Using GPAW 26.7.0 and PBE+D3(BJ), the mean nearest-neighbour distance and minimum optical phonon frequency were calculated for 9 crystals that contain calcium. The results are tabulated below. The mean atomic mass given in the table is derived from the composition alone.

```
crystal    structure  mean atomic mass (u)  mean nearest-neighbour distance (Å)  min. optical phonon at Γ (cm⁻¹)
CaSnO2          P4mm                    48                               2.2069                              163
K2CaH2Cl2     P4/mmm                    27                               2.6147                               51
Ca2N            R-3m                    31                               2.4129                              170
Ca2ZnAs2      I4/mmm                    59                               2.5464                               35
CaZnAsI         P3m1                    77                               2.6925                              −31
K2CaH2Br2     P4/mmm                    40                               2.6865                               39
CaF2        fluorite                    26                               2.3691                              246
CaCdI4          C2/m                   110                               3.0342                               38
Ca2P            R-3m                    37                               2.8123                              159
```

In general, the mean atomic mass falls as the minimum optical phonon frequency rises, though not in every case. One departure concerns CaSnO2 and K2CaH2Cl2. The minimum optical phonon frequency is 163 cm⁻¹ for CaSnO2 and 51 cm⁻¹ for K2CaH2Cl2, while the mean atomic mass is 48 u and 27 u respectively, so the mean atomic mass of CaSnO2 is higher despite the higher minimum optical phonon frequency. Of all entries, CaF2 shows the highest minimum optical phonon frequency (246 cm⁻¹). At the other end stands CaZnAsI, with −31 cm⁻¹. Negative entries in the phonon frequency table should be read as imaginary frequencies, and they indicate that the structure is not stable in this form.